# Table of maximum atomic spin moment, density of states near the Fermi level and degree of spin polarisation near the Fermi level for crystals that contain cobalt

Calculations with PBE in GPAW 26.7.0 provide the maximum atomic spin moment, density of states near the Fermi level and degree of spin polarisation near the Fermi level of 13 crystals that contain cobalt, which are given in the table below. Before the present calculations, all structures were relaxed with PBEsol. The mean atomic mass is not a result of the calculations. It follows directly from the chemical formula.

```
crystal	max. spin moment of an atom (μB)	mean atomic mass (u)	DOS within 0.2 eV of the Fermi level (states/eV per atom)	degree of spin polarisation (%)
CoSi (CsCl type)	0.55	43.5	0.8	57.72
Co4N (P-43m)	0.96	49.9	1.1	32.66
Fe6CoNi (Amm2)	2.58	56.6	0.9	40.55
Fe3Co (P4/mmm)	2.56	56.6	0.6	9.45
Li6CoPb2 (P-62m)	1.43	57.2	0.6	57.20
FeCoNi (Pmm2)	2.62	57.8	0.8	54.84
FeCo3 (Cu3Au type)	2.50	58.2	1.1	49.01
GaFe2Co (Heusler)	2.02	60.1	1.1	54.19
CoNiPd (P-3m1)	1.82	74.7	1.2	71.32
FeCo2Sn3 (Cmmm)	1.44	88.3	1.0	58.72
Co3Ir (Cu3Au type)	1.23	92.3	1.5	8.01
Co2Ir (I4/mcm)	1.62	103.4	1.4	35.97
Hf5Co4Ni (P4/mmm)	0.77	118.7	0.9	4.62
```

No clear connection between the density of states near the Fermi level and the maximum atomic spin moment can be seen among these crystals. The maximum atomic spin moment ranges from 0.55 μB for CoSi to 2.62 μB for FeCoNi.